**Crystals of three elements: elastic constant C44 and elastic constant C12**

This section reports calculated values of the elastic constant C44 and elastic constant C12 for 18 crystals of three elements. All calculations were carried out in the chgnet package at the CHGNet 0.3.0 level.

```
crystal,C44 (GPa),C12 (GPa)
TaSbO5 (I4mm),18.45,136.5
Mn3SeO6 (R-3),40.00,101.1
CsGeI3 (cubic perovskite),4.23,17.5
Hg2SeS (P-4m2),8.01,38.0
SnPbO3 (cubic perovskite),47.66,90.1
MnGaNi2 (Heusler),45.59,135.1
Cd5CoO6 (P3m1),22.41,81.4
ZnCd3Se4 (P-43m),5.13,44.1
Cs2SnF6 (P-3m1),6.75,15.4
Al2CuO4 (spinel),74.79,165.3
TiNiO3 (R-3),55.67,132.3
CrIn6O12 (R-3),37.20,126.7
SrZrO3 (cubic perovskite),44.70,81.2
SrCuO2 (P4/mmm),40.58,114.9
Zn2SeS (P-4m2),26.38,21.6
Cd2SeS (P-4m2),14.27,41.1
Li2SnO2 (P-3m1),51.14,64.8
CdCO3 (R-3c),23.25,85.2
```

- The data suggest that elastic constant C44 and elastic constant C12 are linked, in the sense that a higher elastic constant C12 is mostly found together with a higher elastic constant C44.
- A counterexample is provided by Li2SnO2 and TaSbO5. The former has the higher elastic constant C44, 51.14 GPa as opposed to 18.45 GPa, but the lower elastic constant C12, 64.8 GPa as opposed to 136.5 GPa.
- The 11 crystals that contain oxygen have a mean elastic constant C12 of 107.2 GPa, compared with 44.7 GPa for the remaining ones.